## Mean nearest-neighbour distance, density, formation energy and band gap of crystals of three elements

Using VASP 6.6.1 with r2SCAN, we obtained the mean nearest-neighbour distance, density, formation energy and band gap of 14 crystals of three elements, listed below.

```
crystal            mean nearest-neighbour distance (Å)  density (g/cm³)  formation energy (eV/atom)  band gap (eV)
MgSiO3 (R-3)                                      1.81              3.8                      -3.008            7.1
ScAlN2 (Pmn2_1)                                   1.94              3.5                      -1.757            2.2
MgCd2S3 (Pmn2_1)                                  2.49              3.9                      -1.080            2.0
Li6SbAs (P4/mmm)                                  2.71              3.1                      -0.772            1.3
LaRh3B2 (P6/mmm)                                  2.39              9.5                      -0.725            0.0
BaSrPb6 (Fm-3m)                                   3.58              9.4                      -0.456            0.0
Ga6As5P (P3m1)                                    2.43              5.1                      -0.452            1.0
Ti2NiSi6 (I4/mmm)                                 2.43              3.9                      -0.362            0.0
Ta6NiGe2 (P-62m)                                  2.61             14.4                      -0.315            0.0
Li2AgSn (Heusler)                                 2.81              5.8                      -0.284            0.0
CuAsS (Pnma)                                      2.27              4.9                      -0.253            0.0
Na2CdPb (F-43m)                                   3.19              6.1                      -0.243            0.0
Hg4Te3Se (P-4m2)                                  2.79              7.7                      -0.195            0.0
CaMg2Pb (P4/mmm)                                  3.17              4.4                      -0.130            0.0
```

As a general tendency, the density is lower in crystals whose band gap is larger. The trend does not hold for Ga6As5P and Ti2NiSi6. Although Ga6As5P has the larger band gap (1.0 eV versus 0.0 eV), its density of 5.1 g/cm³ is higher than the 3.9 g/cm³ of Ti2NiSi6. The density is highest for Ta6NiGe2 (14.4 g/cm³) and lowest for Li6SbAs (3.1 g/cm³).